This memo collects calculated elastic constant C13, volume per atom, maximum zone-centre phonon frequency without LO shift and formation energy for 18 crystals of space group R3m that contain nitrogen. The calculations were run with PET-OMAD-S in UPET.

```
crystal     C13 (GPa)  volume per atom (Å³)  max. phonon at Γ, no LO shift (cm⁻¹)  formation energy (eV/atom)
InBN2           110.5                 10.46                                1147.7                      0.0411
B5As2PN2         71.1                 10.03                                1089.9                     -0.0967
InBPN            69.5                 13.74                                 922.9                     -0.2240
TiWCN           202.5                  9.87                                 717.8                     -0.8195
Al5As2PN2        61.6                 16.88                                 692.6                     -0.5105
Ga4In3N7         86.0                 13.12                                 681.1                     -0.2800
Hf6NbC4N3       160.8                 11.75                                 680.3                     -1.3277
Ga2In3N5         85.8                 13.86                                 673.8                     -0.1797
Y2Sc2GaN5        90.2                 12.02                                 629.2                     -1.5575
Nb3CN           177.8                 12.47                                 622.2                     -0.8318
Ga5As2PN2        53.9                 17.32                                 604.9                     -0.1683
Hf2TiMoN4       199.5                 10.49                                 581.0                     -1.5087
Ga3In2As4N       38.2                 22.50                                 569.7                     -0.0604
Ga2In3Sb4N       32.4                 27.95                                 565.6                      0.0809
In5As2PN2        47.9                 22.14                                 512.4                      0.0657
AlIn4As3N2       52.9                 21.54                                 497.8                      0.0605
CdSnAsN          61.4                 20.90                                 405.0                      0.3223
CaSnPN           55.9                 17.11                                 390.3                     -0.3893
```

In most cases, a larger volume per atom goes together with a lower elastic constant C13. Comparing Nb3CN with B5As2PN2 shows an exception. The volume per atom of Nb3CN is larger (12.47 Å³ against 10.03 Å³), while its elastic constant C13 is higher (177.8 GPa against 71.1 GPa). The volume per atom of InBN2 (10.46 Å³) is close to that of Hf2TiMoN4 (10.49 Å³), but the elastic constant C13 is clearly different, at 110.5 GPa against 199.5 GPa.